Computed minimum direct gap, ionisation energy and electron affinity for films that contain magnesium

The table lists the minimum direct gap, ionisation energy and electron affinity of 15 films that contain magnesium, calculated with HSE06@PBE in GPAW 26.7.0. The calculations were performed on structures relaxed beforehand with r2SCAN.

```
crystal           crystal structure    film  minimum direct gap (eV)  ionisation energy (eV)  electron affinity (eV)
NaMgF3(001)                    Pnma   8.0 Å                      8.0                     9.8                   1.780
Mg2Zn4Te3S3(010)                 Cm  18.5 Å                      2.2                     5.8                   3.598
MgGeP2(110)                   I-42d   4.1 Å                      2.2                     6.1                   3.999
MgZn2Se3(010)                  Imm2  18.3 Å                      2.9                     6.7                   3.825
Mg2PCl(11-20)                 P-6m2   6.7 Å                      2.6                     5.4                   2.980
MgTe(10-10)                  P6_422   6.5 Å                      3.0                     5.8                   3.089
Mg2SnS3(10-10)                P-3m1   9.8 Å                      1.6                     4.6                   3.044
MgZnSeS(11-20)                  R3m   8.0 Å                      3.5                     6.7                   3.183
MgInBr3(001)                   Pnma   7.6 Å                      4.0                     6.6                   2.756
Sr2MgWO6(100)                  I4/m   5.5 Å                      4.6                     6.1                   1.452
MgCdHgTe3(010)                 Imm2   4.6 Å                      2.4                     5.8                   3.442
MgZn2Te3(100)                  Imm2   4.4 Å                      3.4                     6.1                   2.705
MgCdSeS(11-20)                 P3m1   8.3 Å                      3.2                     6.9                   3.676
LiMgAs(110)            half-Heusler   4.4 Å                      2.3                     4.9                   2.670
MgCd2Te2Se(010)                  Cm   6.7 Å                      2.6                     6.0                   3.473
```

Among these crystals, NaMgF3(001) has the largest minimum direct gap (8.0 eV) and Mg2SnS3(10-10) the smallest minimum direct gap (1.6 eV). Minimum direct gap and ionisation energy are positively correlated in this set: crystals whose minimum direct gap is larger mostly have a higher ionisation energy. Mg2PCl(11-20) and MgGeP2(110) run counter to this tendency. With 2.6 eV, Mg2PCl(11-20) has a larger minimum direct gap than MgGeP2(110) with 2.2 eV, but a lower ionisation energy: 5.4 eV compared with 6.1 eV.